**Calculated band gaps of crystals of space group Cm**

The band gaps of 13 crystals of space group Cm appear in the table that follows. They come from calculations with LAK, carried out in VASP 6.6.1. It should be borne in mind that the atomic positions and cell shapes come from a prior relaxation with r2SCAN. The mean atomic mass is simply worked out from the formula, and so stands apart from the calculated values.

```
crystal	band gap (eV)	mean atomic mass (u)
Mg3Sc2Al3InO12	4.64	26.2
Al6PN5	1.58	21.9
Zn3SnO4	1.41	47.4
AlGaIn4Sb2P4	1.30	77.0
Si13Ge	1.14	31.3
Al2InBP4	1.03	37.9
Si4GeSn	0.34	50.6
Si3Ge2SnC2	0.31	46.5
TaNb2N3	0.00	68.1
SiGe6C5	0.00	43.7
Ta2Nb2AsP3	0.00	89.4
Zr3W3C5	0.00	80.5
Ta4WMoC2N4	0.00	90.3
```

The band gap and the mean atomic mass broadly move in opposite directions: the crystals with a larger band gap are, for the most part, those with a lower mean atomic mass. This does not hold for every pair. Although the band gap of AlGaIn4Sb2P4 (1.30 eV) is larger than that of SiGe6C5 (0.00 eV), the mean atomic mass of AlGaIn4Sb2P4 is higher: 77.0 u against 43.7 u.